**Molybdenum-doped crystals, calculated density of states near the Fermi level, change in volume per atom and distance to the site's neighbours**

The table lists density of states near the Fermi level, change in volume per atom and distance to the site's neighbours for 10 molybdenum-doped crystals, calculated with r2SCAN in VASP.

```
crystal     crystal structure                      defect  DOS within 0.4 eV of the Fermi level (states/eV per atom)  change in volume (%)  mean distance to neighbours (Å)
NbCo2             cubic Laves  Mo-doped, cell of 24 atoms                                                      1.461                  -0.6                            2.769
Rh3W                 P6_3/mmc  Mo-doped, cell of 24 atoms                                                      0.708                  -0.1                            2.712
HfW2              cubic Laves  Mo-doped, cell of 24 atoms                                                      0.417                  -0.1                            2.676
V                         bcc  Mo-doped, cell of 32 atoms                                                      1.536                   0.5                            2.595
WB2                  P6_3/mmc  Mo-doped, cell of 48 atoms                                                      0.260                   0.0                            2.340
Hf2Ta3NbC6               P2/m  Mo-doped, cell of 24 atoms                                                      0.305                  -0.5                            2.266
HfTi3C2N2              P4/mmm  Mo-doped, cell of 32 atoms                                                      0.314                   0.0                            2.228
Hf2TiC3                 P-3m1  Mo-doped, cell of 24 atoms                                                      0.211                  -0.3                            2.215
TaNbVN3                    R3  Mo-doped, cell of 24 atoms                                                      0.118                  -0.7                            2.168
TiC                 rock salt  Mo-doped, cell of 32 atoms                                                      0.205                  -0.1                            2.161
```

The distance to the site's neighbours is largest for Mo-doped NbCo2, at 2.769 Å, and smallest for Mo-doped TiC, at 2.161 Å. The density of states near the Fermi level is mostly higher where the distance to the site's neighbours is larger. Compare Mo-doped Rh3W with Mo-doped V. With 2.712 Å, Mo-doped Rh3W has the larger distance to the site's neighbours (against 2.595 Å), yet its density of states near the Fermi level of 0.708 states/eV per atom is lower than the 1.536 states/eV per atom of Mo-doped V. Averaged over the 4 crystals that contain carbon, the distance to the site's neighbours is 2.218 Å. Over the remaining crystals it is 2.543 Å.